Work function and density of states near the Fermi level in a set of films that contain gold

Calculations with r2SCAN in VASP provide the work function and density of states near the Fermi level of 10 films that contain gold, which are given in the table below. The crystal structures had been relaxed with PBEsol before these calculations.

| crystal | crystal structure | film | work function (eV) | DOS within 0.2 eV of the Fermi level (states/eV per atom) |
|---|---|---|---|---|
| AgAu2(0001) | – | 14 Å, Au at the surface | 4.923 | 0.256 |
| ScAuGe(10-10) | P6_3mc | 11.2 Å | 4.861 | 0.459 |
| MnAu4(110) | I4/m | 13.7 Å | 4.848 | 0.314 |
| CuAu2Sn(110) | P4mm | 10.1 Å | 4.682 | 0.353 |
| CuAuSn2(010) | Imm2 | 10.5 Å | 4.629 | 0.481 |
| AuSn(110) | – | 15 Å, Au at the surface | 4.298 | 0.397 |
| AuSn4(001) | Ccce | 12.9 Å | 4.288 | 0.435 |
| In3Au2Sn(10-11) | R-3m | 4.0 Å | 4.158 | 0.560 |
| Y3Ga3Au2Pt4(10-10) | – | 11 Å, Au at the surface | 3.640 | 0.511 |
| Y3Au2(100) | P4/mbm | 4.0 Å | 3.199 | 1.019 |

Y3Au2(100) shows the highest density of states near the Fermi level in the table (1.019 states/eV per atom), while the lowest belongs to AgAu2(0001) (0.256 states/eV per atom). The work function and the density of states near the Fermi level tend to move in opposite directions: where the work function is larger, the density of states near the Fermi level is usually lower. Compare ScAuGe(10-10) with CuAu2Sn(110). The work function is larger for ScAuGe(10-10) (4.861 eV, against 4.682 eV), while the density of states near the Fermi level of ScAuGe(10-10) is higher (0.459 states/eV per atom, against 0.353 states/eV per atom).